**Computed values of ionisation energy, band gap and mean nearest-neighbour distance for films that contain calcium**

This table gives calculated values of the ionisation energy, band gap and mean nearest-neighbour distance for 18 films that contain calcium, with every calculation done in Quantum ESPRESSO 7.5 at the PBEsol level.

```
crystal,crystal structure,film,ionisation energy (eV),band gap (eV),mean nearest-neighbour distance (Å)
CaLiP(10-10),P-62m,18.0 Å,2.885,1.016,2.6957
Ca2IN(11-20),R-3m,7.5 Å,3.498,1.391,2.5010
CaAlAs(11-20),P3m1,9.9 Å,3.722,0.321,2.6585
Ca2SbCl(11-20),P3m1,4.6 Å,4.218,1.440,2.7834
CaLaAlO4(100),I4mm,9.3 Å,4.376,2.734,2.0310
BaCaS2(11-20),R-3m,4.2 Å,4.470,2.780,2.7142
CaMgO4(001),P2_1/c,10.3 Å,4.585,3.076,1.7251
CaSe(110),rock salt,4.2 Å,4.913,2.568,2.7611
CaC2(110),I4/mmm,13.5 Å,4.915,1.142,1.6879
K3Ca3Se2C3O7F3(11-20),–,"8 Å, Se at the surface",5.080,2.856,1.8184
CaAl2O4(010),P2_1/m,5.7 Å,5.469,3.821,1.9292
K3Ca3C3S2O7F3(11-20),–,"8 Å, S at the surface",5.544,3.439,1.8044
KCaCO3F(11-20),P-6m2,12.7 Å,5.796,4.103,1.7617
SrCaTi2O6(100),I-42m,8.1 Å,6.208,2.489,1.9800
CaCl2(110),fluorite,4.7 Å,6.639,4.772,2.6579
BaCa2F6(10-10),P-3m1,14.0 Å,6.762,5.640,2.3075
CaBrCl(111),–,"8 Å, Br at the surface",7.403,4.877,2.8960
CaF2(001),Pnma,13.9 Å,7.689,6.558,2.2639
```

The two ends of the range of mean nearest-neighbour distance are CaBrCl(111), with the largest mean nearest-neighbour distance of 2.8960 Å, and CaC2(110), with the smallest mean nearest-neighbour distance of 1.6879 Å. There is no clear link between the mean nearest-neighbour distance and the ionisation energy in the data collected here. A useful comparison is between CaAlAs(11-20) and CaCl2(110): their mean nearest-neighbour distance is very similar at 2.6585 Å and 2.6579 Å, while their ionisation energy is clearly different at 3.722 eV and 6.639 eV.